Calculated outward shift of the neighbours and defect formation energy of magnesium vacancies

Listed below are 10 magnesium vacancies together with their outward shift of the neighbours and defect formation energy, as calculated in VASP at the PBEsol level.

| crystal | crystal structure | defect | mean outward shift of neighbours (Å) | defect formation energy (eV) |
|---|---|---|---|---|
| Mg3Sb2 | P-3m1 | Mg vacancy (7-fold site), cell of 29 atoms | -0.082 | 1.842 |
| MgCdSeS | Pmm2 | Mg vacancy (site 1 of 3), cell of 23 atoms | -0.245 | 4.931 |
| Mg2Zn3SeS4 | R3m | Mg vacancy (next to 3 S and 1 Se), cell of 29 atoms | -0.190 | 5.432 |
| MgZnO2 | Cm | Mg vacancy (site 1 of 2), cell of 35 atoms | 0.292 | 8.139 |
| Mg3Zn4SeS6 | Cm | Mg vacancy (site 1 of 3), cell of 27 atoms | -0.031 | 5.674 |
| Mg2Ga3InO8 | R-3m | Mg vacancy, cell of 27 atoms | 0.121 | 8.873 |
| MgSc2S4 | spinel | Mg vacancy, cell of 27 atoms | 0.004 | 5.271 |
| MgAlInO4 | R3m | Mg vacancy, cell of 27 atoms | 0.124 | 9.125 |
| MgZnCd2S4 | P3m1 | Mg vacancy, cell of 31 atoms | -0.017 | 5.686 |
| Mg5In | P-62m | Mg vacancy (next to 3 In and 9 Mg), cell of 35 atoms | -0.039 | 0.512 |

As a general trend, a crystal with a larger outward shift of the neighbours tends to have a higher defect formation energy too. Compare the Mg vacancy in MgSc2S4 with the Mg vacancy in Mg3Zn4SeS6. The outward shift of the neighbours is 0.004 Å for the Mg vacancy in MgSc2S4 and -0.031 Å for the Mg vacancy in Mg3Zn4SeS6, so the Mg vacancy in MgSc2S4 has the larger outward shift of the neighbours, but its defect formation energy is lower: 5.271 eV against 5.674 eV. Averaged over the 3 crystals that contain oxygen, the outward shift of the neighbours is 0.179 Å. For the remaining crystals it is -0.086 Å.

For the defects, which are neutral, the energies are quoted relative to exchanging atoms with the pure elements.